The values of bulk modulus and Young's modulus shown here for 9 crystals of two elements come from PET-OMAD-S calculations carried out in UPET.

| crystal | structure | bulk modulus (GPa) | Young's modulus (GPa) |
|---|---|---|---|
| RhRu3 | Cmcm | 317 | 447 |
| Rh4Ru3 | C2/m | 295 | 474 |
| V2W | cubic Laves | 230 | 223 |
| Ta3Au | Fm-3m | 200 | 123 |
| La2Bi | I4/mmm | 46 | 28 |
| WMo3 | Fm-3m | 269 | 265 |
| Ti2C | Fd-3m | 138 | 212 |
| CrW3 | Fm-3m | 280 | 282 |
| Li7Mg | P-6m2 | 15 | 10 |

The Young's modulus and the bulk modulus go roughly together in this table, in that a higher Young's modulus usually comes with a higher bulk modulus. This does not hold for Rh4Ru3 and RhRu3. The Young's modulus of Rh4Ru3 is higher (474 GPa against 447 GPa), but its bulk modulus of 295 GPa is lower than the 317 GPa of RhRu3. In this set, Li7Mg has the lowest Young's modulus, at 10 GPa, and Rh4Ru3 the highest Young's modulus, at 474 GPa.